Comparison of outward shift of the neighbours, density of states near the Fermi level and maximum atomic spin moment across point defects in crystals that contain aluminium

The table below lists the outward shift of the neighbours, density of states near the Fermi level and maximum atomic spin moment of 7 point defects in crystals that contain aluminium, all calculated with PBEsol in the unnamed code.

```
crystal     crystal structure                                                                 defect  mean outward shift of neighbours (Å)  DOS within 0.4 eV of the Fermi level (states/eV per atom)  max. spin moment of an atom (μB)
Al4CoNiPt2               Amm2  Co vacancy, +1.5% biaxial strain in the (001) plane, cell of 31 atoms                                -0.002                                                      0.451                               0.4
NbAlCo2               Heusler                                    Co-on-Nb antisite, cell of 32 atoms                                -0.023                                                      0.643                               1.4
Al2CoAg                P4/mmm                                    Co-on-Ag antisite, cell of 32 atoms                                -0.064                                                      0.422                               0.7
AlCo                     C2/m                                    Co-on-Al antisite, cell of 36 atoms                                -0.026                                                      0.830                               1.4
VAlCo2                Heusler                                           Co vacancy, cell of 31 atoms                                -0.067                                                      0.747                               1.0
MnAl2FeRh4             P4/mmm                                           Rh vacancy, cell of 31 atoms                                -0.090                                                      0.460                               3.6
Sr2AlMoO6               Fm-3m                                    Al-on-Mo antisite, cell of 40 atoms                                 0.006                                                      0.215                               0.1
```

On the whole, crystals with a larger maximum atomic spin moment have a smaller outward shift of the neighbours, though the trend is not strict. This does not hold for the Co-on-Nb antisite in NbAlCo2 and the Co-on-Ag antisite in Al2CoAg. The maximum atomic spin moment of the Co-on-Nb antisite in NbAlCo2 is larger (1.4 μB against 0.7 μB), but its outward shift of the neighbours of -0.023 Å is larger than the -0.064 Å of the Co-on-Ag antisite in Al2CoAg.